Calculated density of states near the Fermi level and work function of films that contain ruthenium

The following table gives calculated density of states near the Fermi level and work function for 7 films that contain ruthenium. The calculations used PW91 as implemented in GPAW 26.7.0. The geometries used here come from an earlier relaxation with PBEsol.

| crystal | crystal structure | film | DOS within 0.2 eV of the Fermi level (states/eV per atom) | work function (eV) |
|---|---|---|---|---|
| CoIrRu(0001) | – | 13 Å, Co at the surface | 1.267 | 4.86 |
| FeIrRu(0001) | – | 13 Å, Fe at the surface | 1.215 | 4.63 |
| IrRu2(0001) | – | 13 Å, Ru at the surface | 1.170 | 5.19 |
| AgIrRu(0001) | – | 13 Å, Ag at the surface | 0.758 | 4.89 |
| TiRuO4(110) | I4_1md | 6.9 Å | 0.756 | 6.49 |
| RuPb2(100) | rutile | 10.1 Å | 0.698 | 3.92 |
| Al2RhRu(110) | P4/mmm | 8.4 Å | 0.609 | 4.75 |

No consistent trend connects the density of states near the Fermi level with the work function in this table.